Calculated minimum direct gap, effective electron mass and effective hole mass of crystals that contain selenium

The table lists the minimum direct gap, effective electron mass and effective hole mass of 10 crystals that contain selenium, calculated with LDA in FLEUR. Before these calculations, all structures had been relaxed with rev-vdW-DF2.

```
crystal	structure	minimum direct gap (eV)	electron mass (mₑ)	hole mass (mₑ)
MoSe2	P6_3/mmc	1.42	0.6	0.97
GeSnSeS	Pmc2_1	0.78	0.3	0.37
Pb2SeS	Amm2	0.79	0.1	0.21
HfSn2SeS5	P3m1	1.04	0.5	0.54
Ge2SeS	Pmn2_1	1.01	0.3	0.31
WMoSe3S	P3m1	1.41	0.5	0.93
Sn4TeSeS2	Pm	0.74	0.2	0.81
Sc2Ge2Se5	P-3m1	0.71	0.2	0.77
MoTeSe	P6_3mc	1.23	0.5	1.17
Ge4Se3S	Pm	0.91	0.2	0.57
```

At the two ends of the minimum direct gap range are MoSe2, with 1.42 eV, and Sc2Ge2Se5, with 0.71 eV. The minimum direct gap and the effective electron mass tend to rise together: where the minimum direct gap is larger, the effective electron mass is usually larger. An exception appears with Pb2SeS, whose minimum direct gap of 0.79 eV exceeds that of Sn4TeSeS2 (0.74 eV). Its effective electron mass, 0.1 mₑ, is nevertheless smaller than that of Sn4TeSeS2, 0.2 mₑ. Ge4Se3S and GeSnSeS also go against the trend: Ge4Se3S has the larger minimum direct gap (0.91 eV against 0.78 eV), yet its effective electron mass is smaller than that of GeSnSeS (0.2 mₑ against 0.3 mₑ). The mean minimum direct gap is 1.35 eV for the 3 crystals that contain molybdenum and 0.85 eV for all others.